**Crystals of four elements: density, band gap and formation energy**

For 9 crystals of four elements, the table gives the density, band gap and formation energy as calculated with LDA in CP2K.

```
crystal      structure  density (g/cm³)  band gap (eV)  formation energy (eV/atom)
Ga2B2SbN3         Pmm2            4.692          0.000                       0.068
AlGaAsN            R3m            4.787          0.000                      -0.388
Al2Ga5Sb4P3        R3m            4.791          0.000                      -0.233
Mg5ZnCdSe7        Imm2            5.019          0.184                      -0.979
ScGa2InO6           R3            6.132          2.840                      -2.453
GaSbTeSe2         P3m1            6.389          0.000                      -0.243
InBiTeSe2          R3m            7.305          0.217                      -0.327
GaInBi2O6        P-6m2            8.189          1.062                      -1.514
LaIn4Bi3O12         Pm            8.666          2.688                      -1.820
```

A mean band gap of 2.197 eV holds for the 3 crystals that contain oxygen, against 0.067 eV for the remaining ones. Most crystals that have a higher formation energy show a smaller band gap. The tendency does not hold for InBiTeSe2 and AlGaAsN. With -0.327 eV/atom against -0.388 eV/atom, InBiTeSe2 has the higher formation energy, yet its band gap (0.217 eV) is larger than that of AlGaAsN (0.000 eV). Expect slightly too small volumes from LDA, and therefore slightly too high densities.